The table lists density, volume per atom, band gap and lattice parameter c for 11 crystals of space group P4_2/mnm. All values were calculated at the LDA level with CP2K.

| crystal | density (g/cm³) | volume per atom (Å³) | band gap (eV) | c (Å) |
|---|---|---|---|---|
| BiO2 | 8.78 | 15.190 | 0.000 | 3.544 |
| ScN | 3.51 | 13.962 | 1.886 | 3.641 |
| ZrO2 | 5.49 | 12.415 | 3.514 | 3.225 |
| ZnO | 5.61 | 12.043 | 0.733 | 3.219 |
| GaN | 5.91 | 11.756 | 1.967 | 3.169 |
| SnO2 | 7.12 | 11.723 | 1.080 | 3.188 |
| AlN | 3.22 | 10.568 | 4.109 | 3.077 |
| TiO2 | 4.40 | 10.058 | 1.775 | 2.922 |
| GeO2 | 6.38 | 9.077 | 1.980 | 2.853 |
| CrO2 | 5.14 | 9.038 | 0.000 | 2.829 |
| MnO2 | 5.48 | 8.781 | 0.000 | 2.802 |

In most cases, the larger the lattice parameter c, the larger the volume per atom. ScN and BiO2 do not follow this tendency. The lattice parameter c of ScN is larger (3.641 Å vs. 3.544 Å), yet its volume per atom is smaller than that of BiO2 (13.962 Å³ vs. 15.190 Å³).

With LDA, calculated band gaps tend to be smaller than those measured.